## Notes on point defects in crystals that contain silicon: outward shift of the neighbours and gap between filled and empty levels

We consider 9 point defects in crystals that contain silicon. Their outward shift of the neighbours and gap between filled and empty levels were computed in GPAW 26.7.0 at the PBEsol level and are listed below.

| crystal | crystal structure | defect | mean outward shift of neighbours (Å) | gap between filled and empty levels (eV) |
|---|---|---|---|---|
| Si2SnC3 | I-4m2 | Sn-on-Si antisite, cell of 30 atoms | 0.211 | 1.2 |
| Ge2SiN4 | P2_1/m | Ge-on-Si antisite, cell of 28 atoms | 0.078 | 2.7 |
| Si3Ge7 | R3m | Ge vacancy (site 3 of 7), cell of 29 atoms | −0.380 | 0.0 |
| SiGe5 | P3m1 | Si-on-Ge antisite (site 2 of 5), cell of 24 atoms | −0.036 | 0.3 |
| SiGe2Sn | P3m1 | Ge-on-Sn antisite (next to 1 Ge and 3 Si), cell of 32 atoms | −0.117 | 0.0 |
| SiGe | Imm2 | Si vacancy (site 3 of 5), cell of 29 atoms | −0.227 | 0.0 |
| SiGeO4 | P2_1 | Ge-on-Si antisite, cell of 24 atoms | 0.123 | 3.7 |
| Si3SnO8 | Cmmm | O vacancy (next to 1 O, 2 Si and 1 Sn), cell of 23 atoms | −0.212 | 2.9 |
| Si13Ge | Cm | Si vacancy (site 13 of 13), cell of 27 atoms | −0.233 | 0.0 |

The gap between filled and empty levels and the outward shift of the neighbours tend to rise together. Where the gap between filled and empty levels is larger, the outward shift of the neighbours is mostly larger too. The O vacancy in Si3SnO8 is an exception. Its gap between filled and empty levels is larger than that of the Sn-on-Si antisite in Si2SnC3 (2.9 eV against 1.2 eV). Yet its outward shift of the neighbours, −0.212 Å, is smaller than that of the Sn-on-Si antisite in Si2SnC3, 0.211 Å.